For 18 films with (001) faces, the table gives the mean nearest-neighbour distance and work function as calculated with PBEsol in VASP 6.6.1.

| crystal | crystal structure | film | mean nearest-neighbour distance (Å) | work function (eV) |
|---|---|---|---|---|
| Cs2K(001) | – | 8 Å, Cs at the surface | 4.943 | 1.996 |
| Cd(001) | I4/mmm | 4.3 Å | 3.020 | 3.913 |
| TaSb2(001) | C2/m | 21.4 Å | 2.825 | 4.753 |
| Ag2Pt3(001) | C2/m | 13.5 Å | 2.725 | 4.542 |
| WMo2(001) | Fmmm | 13.3 Å | 2.667 | 4.654 |
| Ni2Au2SnPb(001) | – | 12 Å, Pb at the surface | 2.665 | 4.136 |
| Pd3Ir2(001) | Immm | 13.6 Å | 2.661 | 4.990 |
| Sr2AuC(001) | Cmcm | 10.0 Å | 2.659 | 2.921 |
| NbGe2(001) | I4/mmm | 4.2 Å | 2.609 | 4.413 |
| AlPt(001) | – | 7 Å, Al at the surface | 2.523 | 4.606 |
| TiSi2(001) | Fddd | 4.2 Å | 2.472 | 4.063 |
| Ni3Ru2(001) | – | 9 Å, Ru at the surface | 2.449 | 5.326 |
| MnFe2Ni3(001) | P2/m | 6.1 Å | 2.440 | 4.996 |
| Fe3Co2(001) | I4/mmm | 7.0 Å | 2.398 | 4.095 |
| NiCu(001) | C2/m | 7.7 Å | 2.395 | 4.475 |
| VS(001) | Pnma | 11.4 Å | 2.271 | 4.525 |
| TiNbN2(001) | I4_1/amd | 6.4 Å | 2.069 | 2.939 |
| LiTiO2(001) | – | 8 Å, Ti at the surface | 2.000 | 2.427 |

The work function ranges from 1.996 eV for Cs2K(001) to 5.326 eV for Ni3Ru2(001). Knowing the mean nearest-neighbour distance of a crystal here says little about its work function. The mean work function is 3.143 eV for the 3 crystals that contain titanium and 4.289 eV for the others.